Crystals of space group P4_2/mnm that contain oxygen and their lattice parameter c and band gap

Below you'll find 6 crystals of space group P4_2/mnm that contain oxygen with their lattice parameter c and band gap. These are calculated values. The method was HSE06, run in the unnamed plane-wave code. The mean atomic mass was not calculated. It is read off from the formula of each crystal.

| crystal | mean atomic mass (u) | c (Å) | band gap (eV) |
|---|---|---|---|
| BeO | 12.5 | 2.678 | 9.19 |
| TaO2 | 71.0 | 2.848 | 0.00 |
| NbO2 | 41.6 | 2.856 | 0.00 |
| TiO2 | 26.6 | 2.944 | 3.44 |
| MoO2 | 42.6 | 3.168 | 0.00 |
| ZrO2 | 41.1 | 3.246 | 5.25 |

Crystals with a larger band gap mostly have a lower mean atomic mass. It is a tendency, not a strict rule. Compare ZrO2 with TiO2. ZrO2 has the larger band gap of the two, 5.25 eV against 3.44 eV. Its mean atomic mass is still higher, 41.1 u against 26.6 u.